Band gaps for a set of crystals that contain strontium

We calculate the band gaps of 6 crystals that contain strontium. We use PBE0@PBE and run the calculations in GPAW 26.7.0. The table below shows the results. We take the structures as relaxed with PBE+D3(BJ). The formula fixes the mean atomic mass. The calculations do not produce it.

```
crystal    structure  mean atomic mass (u)  band gap (eV)
K4SrSe2F2     P4/mmm                  48.9           2.84
SrSnO2          P4mm                  59.6           2.00
SrZrBr2O2       P4mm                  61.8           4.72
SrSbSe3          R-3                  89.3           2.60
SrPbAsBr        Pmm2                 112.4           1.48
SrPbAsI         Pmm2                 124.2           1.34
```

The mean atomic mass and the band gap tend to move in opposite directions. A higher mean atomic mass usually goes with a smaller band gap. K4SrSe2F2 has a mean atomic mass of 48.9 u and a band gap of 2.84 eV. SrZrBr2O2 has a higher mean atomic mass, 61.8 u. Its band gap, 4.72 eV, is nonetheless larger. This pair goes against the trend. SrZrBr2O2 has the largest band gap in the table, at 4.72 eV. SrPbAsI has the smallest, at 1.34 eV.

Keep in mind that calculations of this kind cannot tell us whether every crystal here can be made. Some are only known on paper.